# Reading a table of minimum direct gaps for crystals that contain oxygen

We calculated the minimum direct gaps of 16 crystals that contain oxygen with PBE, running the calculations in GPAW. The table gathers the results. The structures used here were relaxed beforehand with r2SCAN, another method. Unlike the other values, the mean atomic mass is simply worked out from the formula of each crystal. It is worth remembering that not all of these crystals may be possible to make. Calculations like these cannot tell us that, and some exist only on paper.

| crystal | structure | mean atomic mass (u) | minimum direct gap (eV) |
|---|---|---|---|
| MgZn3O4 | I-42m | 35.56 | 1.4 |
| Hf2GeSnO8 | Immm | 56.36 | 2.1 |
| Si3GeO8 | Fmm2 | 23.74 | 4.9 |
| SrGeTeO6 | P312 | 42.65 | 3.5 |
| BaSrZrHfO6 | F-43m | 59.07 | 3.5 |
| Nb2Pb3O8 | C2 | 71.95 | 3.5 |
| LaCuO2 | R-3m | 58.61 | 2.5 |
| LaYMgO4 | I4mm | 45.16 | 2.9 |
| AlIn3O6 | R-3 | 46.74 | 1.8 |
| Zn3CdO4 | I-42m | 46.57 | 0.3 |
| SrSnO3 | I4/mcm | 50.87 | 1.9 |
| Sr2Cl2O | Cmmm | 52.43 | 3.8 |
| PbSbAsO6 | P312 | 55.54 | 2.5 |
| LiNO3 | R-3c | 13.79 | 3.5 |
| Mg4TiSnO8 | F-43m | 27.98 | 3.1 |
| V2Pb3O8 | C2 | 65.50 | 2.8 |

The minimum direct gap and the mean atomic mass do not follow each other in any clear way across these crystals.